## Summary of band gap, ionisation energy and electron affinity for films with (11-20) faces

Listed below are 9 films with (11-20) faces together with their band gap, ionisation energy and electron affinity. These values were obtained from LAK calculations in VASP 6.6.1. The crystal structures used here had previously been relaxed with PBEsol.

```
crystal          crystal structure                    film  band gap (eV)  ionisation energy (eV)  electron affinity (eV)
CsInO2(11-20)             P6_3/mmc                   3.4 Å           2.71                     4.6                   1.860
MgO(11-20)                P6_3/mmc                   8.7 Å           3.57                     5.6                   2.076
NaBiS2(11-20)                    –  8 Å, Bi at the surface           2.21                     5.0                   2.773
Si(11-20)                 P6_3/mmc         7.6 Å, H-capped           2.23                     5.2                   2.964
YHSe(11-20)                  P-6m2                   5.7 Å           1.58                     4.6                   3.046
Mg3P2(11-20)                 P-3m1                  10.3 Å           1.53                     4.6                   3.099
Pb3SeS2(11-20)               P-3m1                   8.4 Å           1.65                     4.8                   3.101
InAlN2(11-20)                  R3m                   8.3 Å           1.29                     5.3                   4.050
ZnHg4Se5(11-20)                R3m                   6.4 Å           1.20                     5.6                   4.367
```

The electron affinity tends to decrease as the band gap increases. Crystals whose band gap is larger mostly show a smaller electron affinity. This does not hold for MgO(11-20) and CsInO2(11-20). The band gap is 3.57 eV for MgO(11-20) and 2.71 eV for CsInO2(11-20), whereas the electron affinity is 2.076 eV for MgO(11-20) and 1.860 eV for CsInO2(11-20), so that the electron affinity of MgO(11-20) is larger.